# Worked example: degree of spin polarisation near the Fermi level, maximum atomic spin moment and density of states near the Fermi level of crystals that contain selenium

Here we look at 18 crystals that contain selenium. Their degree of spin polarisation near the Fermi level, maximum atomic spin moment and density of states near the Fermi level, given in the table, come from calculations with LDA carried out in GPAW 26.7.0. Before these calculations, the structures were relaxed with PBE+D3(BJ), a different method.

```
crystal            degree of spin polarisation (%)  max. spin moment of an atom (μB)  DOS within 0.2 eV of the Fermi level (states/eV per atom)
ZrHfVSe6 (P3m1)                              52.57                               1.1                                                       0.34
HfVSe3S (P3m1)                               28.20                               0.9                                                       0.39
ZrVSe2S2 (P3m1)                              50.78                               1.0                                                       0.39
VWSe2S2 (P-6m2)                               3.76                               0.5                                                       0.42
VMoSe4 (P-6m2)                               17.31                               0.5                                                       0.44
ZrVSe2S2 (P-3m1)                             55.61                               1.1                                                       0.45
VPtSe2S2 (P-3m1)                             73.72                               1.2                                                       0.48
VAgP2Se6 (C2)                                99.93                               1.8                                                       0.49
HfTaVSe6 (P3m1)                              11.69                               0.8                                                       0.51
VPtSe4 (P2/m)                                61.97                               1.2                                                       0.52
Hf2VSe6 (C2/m)                               68.35                               1.0                                                       0.55
VWSe4 (P-6m2)                                 5.75                               0.1                                                       0.56
VSnSe4 (C2/m)                                11.94                               0.4                                                       0.61
TiVTe2Se2 (Pm)                               30.56                               0.8                                                       0.68
ScVTe2Se2 (P-6m2)                            20.97                               0.6                                                       0.70
TiPSe3 (R-3)                                 10.62                               0.3                                                       0.76
Mn4Te3Se (P4mm)                              52.11                               1.5                                                       0.76
NbVSe4 (P-6m2)                               12.44                               0.6                                                       0.78
```

If we order the crystals by maximum atomic spin moment, the degree of spin polarisation near the Fermi level mostly increases along the list, so a larger maximum atomic spin moment tends to come with a higher degree of spin polarisation near the Fermi level. Mn4Te3Se and Hf2VSe6 go against this tendency. Mn4Te3Se has the larger maximum atomic spin moment (1.5 μB against 1.0 μB), yet its degree of spin polarisation near the Fermi level is lower: 52.11 % against 68.35 %. Of all the crystals in the table, VAgP2Se6 has the highest degree of spin polarisation near the Fermi level, 99.93 %, and VWSe2S2 the lowest, 3.76 %.